## A table of degree of spin polarisation near the Fermi level, density and net spin moment per atom for crystals of three elements

The table below lists the degree of spin polarisation near the Fermi level, density and net spin moment per atom of 7 crystals of three elements, all calculated with PBE in VASP 6.6.1.

```
crystal	degree of spin polarisation (%)	density (g/cm³)	net moment per atom (μB)
ScCrB4 (Pmmm)	26.82	4.44	0.19
MnInNi2 (Heusler)	34.49	8.56	1.06
NbVN2 (P4/mmm)	26.89	7.17	0.24
LiIrF6 (R-3)	99.99	4.74	0.25
ZnCuO2 (P3m1)	35.05	5.52	0.16
LiCeBi (half-Heusler)	79.72	7.43	0.46
GaFe6Pt (P4/mmm)	42.88	9.97	1.83
```

The net spin moment per atom and the density tend to rise together: where the net spin moment per atom is larger, the density is usually higher too. ScCrB4 and ZnCuO2 go against this tendency. ScCrB4 has the larger net spin moment per atom (0.19 μB against 0.16 μB), yet its density is lower: 4.44 g/cm³ against 5.52 g/cm³. The density is highest for GaFe6Pt, at 9.97 g/cm³, and lowest for ScCrB4, at 4.44 g/cm³.